Longitudinal speed of sound, elastic constant C12, elastic constant C33 and mean nearest-neighbour distance for a set of crystals that contain selenium

The table below lists the longitudinal speed of sound, elastic constant C12, elastic constant C33 and mean nearest-neighbour distance of 16 crystals that contain selenium, which we calculate with PET-MAD-S 1.6 in UPET.

```
crystal              longitudinal speed of sound (km/s)  C12 (GPa)  C33 (GPa)  mean nearest-neighbour distance (Å)
ZrSiSe (P4/nmm)                                    5.60         64      96.36                               2.6929
Zn3Be2Se4S (I-4m2)                                 5.09         27     107.07                               2.3221
Mg4CdSe5 (R3m)                                     4.35         36      80.69                               2.5834
Ge2Sn2Se3S (R-3m)                                  4.16         29      83.87                               2.8661
Sr2HfSe4 (I4/mmm)                                  4.02         21      99.03                               2.7083
LuAgSeS (I4_1md)                                   3.94         47      93.56                               2.7119
GaInSe3 (P6_3/mmc)                                 3.92         70     108.79                               2.6030
SrAgHSe (P4/nmm)                                   3.75         26      59.03                               2.6452
NaYTeSe (R3m)                                      3.72         19      49.82                               2.9843
CdSnTeSe (P4/mmm)                                  3.59         47      90.46                               2.9915
ZnPbSe2 (R-3m)                                     3.46         54     107.30                               2.7950
MgCd4Te3Se2 (I-4m2)                                3.36         25      49.79                               2.7300
HgPbSe2 (P4/mmm)                                   3.10         46      94.97                               2.9889
ZnHg4Se5 (R3m)                                     3.04         37      86.95                               2.6086
Tl5CuSe8 (P-42m)                                   2.65         23      39.57                               2.5864
RbTe2Se6 (R-3m)                                    2.56         19      43.31                               2.7296
```

The elastic constant C12 and the elastic constant C33 largely go together: a higher elastic constant C12 usually comes with a higher elastic constant C33. An exception is Mg4CdSe5: its elastic constant C12 of 36 GPa is higher than that of Sr2HfSe4 (21 GPa), while its elastic constant C33 of 80.69 GPa is lower than that of Sr2HfSe4 (99.03 GPa).